The following table gathers 7 films with (110) faces that contain nickel, together with their surface energy, density of states near the Fermi level and maximum atomic spin moment as calculated at the PBE level in Quantum ESPRESSO.

```json
[
  {"crystal": "CoNi2Cu(110)", "crystal structure": "P4mm", "film": "3.5 Å", "surface energy (J/m²)": 2.1, "DOS within 0.2 eV of the Fermi level (states/eV per atom)": 1.5, "max. spin moment of an atom (μB)": 1.928},
  {"crystal": "Mn2ZnNi(110)", "crystal structure": "P4/mmm", "film": "8.3 Å", "surface energy (J/m²)": 1.5, "DOS within 0.2 eV of the Fermi level (states/eV per atom)": 0.6, "max. spin moment of an atom (μB)": 3.612},
  {"crystal": "MnNi2Sn(110)", "crystal structure": "Heusler", "film": "8.6 Å", "surface energy (J/m²)": 1.2, "DOS within 0.2 eV of the Fermi level (states/eV per atom)": 0.7, "max. spin moment of an atom (μB)": 3.771},
  {"crystal": "FeNi(110)", "crystal structure": "P4mm", "film": "7.1 Å", "surface energy (J/m²)": 2.3, "DOS within 0.2 eV of the Fermi level (states/eV per atom)": 1.1, "max. spin moment of an atom (μB)": 2.990},
  {"crystal": "Ni2CuIr(110)", "crystal structure": "Pmmm", "film": "6.4 Å", "surface energy (J/m²)": 1.9, "DOS within 0.2 eV of the Fermi level (states/eV per atom)": 1.6, "max. spin moment of an atom (μB)": 0.709},
  {"crystal": "MnNiAs(110)", "crystal structure": "half-Heusler", "film": "6.0 Å", "surface energy (J/m²)": 1.3, "DOS within 0.2 eV of the Fermi level (states/eV per atom)": 0.5, "max. spin moment of an atom (μB)": 3.647},
  {"crystal": "MnInNi2(110)", "crystal structure": "Heusler", "film": "6.4 Å", "surface energy (J/m²)": 1.3, "DOS within 0.2 eV of the Fermi level (states/eV per atom)": 0.7, "max. spin moment of an atom (μB)": 3.707}
]
```

As a rule, though not without exceptions, the crystals whose maximum atomic spin moment is larger are those whose surface energy is lower. You can see an exception in FeNi(110) and Ni2CuIr(110): FeNi(110) has the larger maximum atomic spin moment of the two, 2.990 μB compared with 0.709 μB, and still its surface energy (2.3 J/m²) is higher than that of Ni2CuIr(110) (1.9 J/m²). Grouping the crystals gives the following means for the surface energy: 1.3 J/m² for the 4 that contain manganese, and 2.1 J/m² for the remainder.